Point defects in crystals that contain lutetium: outward shift of the neighbours and maximum shift of a host atom

Below are the outward shift of the neighbours and maximum shift of a host atom of 10 point defects in crystals that contain lutetium. The calculations used PBE as implemented in VASP 6.6.1.

| crystal | crystal structure | defect | mean outward shift of neighbours (Å) | max. shift of a host atom (Å) |
|---|---|---|---|---|
| LuAu | CsCl type | Lu-on-Au antisite, cell of 32 atoms | 0.140 | 0.24 |
| LuInAu2 | Heusler | Lu-on-Au antisite, cell of 32 atoms | 0.169 | 0.25 |
| Lu2Al3Fe | R-3m | Al vacancy, cell of 23 atoms | 0.002 | 0.13 |
| LuVFeO4 | R3m | Fe vacancy, cell of 27 atoms | 0.228 | 0.25 |
| LuAl8Cu4 | I4/mmm | Al vacancy (14-fold site), cell of 25 atoms | -0.027 | 0.09 |
| RbLuO2 | R-3m | O vacancy, cell of 27 atoms | 0.063 | 0.06 |
| LuS | rock salt | Lu vacancy, cell of 31 atoms | -0.018 | 0.02 |
| LuAlO3 | Cm | Al vacancy (4-fold site), cell of 29 atoms | 0.291 | 0.40 |
| LuF3 | P-3c1 | Lu vacancy, cell of 23 atoms | 0.154 | 0.34 |
| LaLuTe6 | – | La vacancy, sheet, cell of 31 atoms | -0.028 | 0.08 |

The maximum shift of a host atom and the outward shift of the neighbours tend to rise together: a larger maximum shift of a host atom usually comes with a larger outward shift of the neighbours. The Al vacancy in LuAl8Cu4 and the O vacancy in RbLuO2 go against this tendency. The Al vacancy in LuAl8Cu4 has the larger maximum shift of a host atom (0.09 Å against 0.06 Å), yet its outward shift of the neighbours is smaller: -0.027 Å against 0.063 Å.